**Crystals of three elements: maximum atomic spin moment and volume per atom**

Using VASP with PBE, we obtained the maximum atomic spin moment and volume per atom of 15 crystals of three elements, listed in the table below. Unlike the other columns, the mean atomic mass comes from the formula and not from the calculations.

| crystal | structure | max. spin moment of an atom (μB) | volume per atom (Å³) | mean atomic mass (u) |
|---|---|---|---|---|
| TiTa2Ni3 | P-3 | 0.00 | 14.11 | 97.64 |
| Zr4Co2B | Fd-3m | 0.00 | 17.02 | 70.51 |
| LiNiGe | Pnma | 0.00 | 14.24 | 46.09 |
| Mn5B2As | I4/mcm | 1.96 | 10.38 | 46.40 |
| Hf10CrSb5 | I422 | 0.28 | 21.18 | 152.86 |
| Al7Cd3Co3 | P6_3/mmc | 0.26 | 15.85 | 54.07 |
| MgGa4Co | I4/mcm | 0.00 | 16.83 | 60.35 |
| Mn4Al13Si4 | F-43m | 0.41 | 14.98 | 32.52 |
| BaCo4As6 | C2/c | 0.00 | 17.48 | 74.78 |
| Fe2Hg5Rh2 | Fmmm | 2.88 | 20.08 | 146.72 |
| SrCo4Pb2 | Fmmm | 1.52 | 19.27 | 105.39 |
| YAl9Fe3 | C2/m | 1.47 | 15.08 | 38.41 |
| La2MnAl8 | P4/mmm | 1.82 | 20.38 | 49.87 |
| Hf4Mn4P7 | I4/mmm | 1.07 | 13.62 | 76.70 |
| Co4Ni3Cu | P-4m2 | 1.74 | 11.02 | 59.42 |

In these data, the maximum atomic spin moment does not follow the mean atomic mass in any clear way. MgGa4Co and Co4Ni3Cu nearly match in mean atomic mass (60.35 u and 59.42 u). In maximum atomic spin moment they are clearly apart, with 0.00 μB for MgGa4Co and 1.74 μB for Co4Ni3Cu.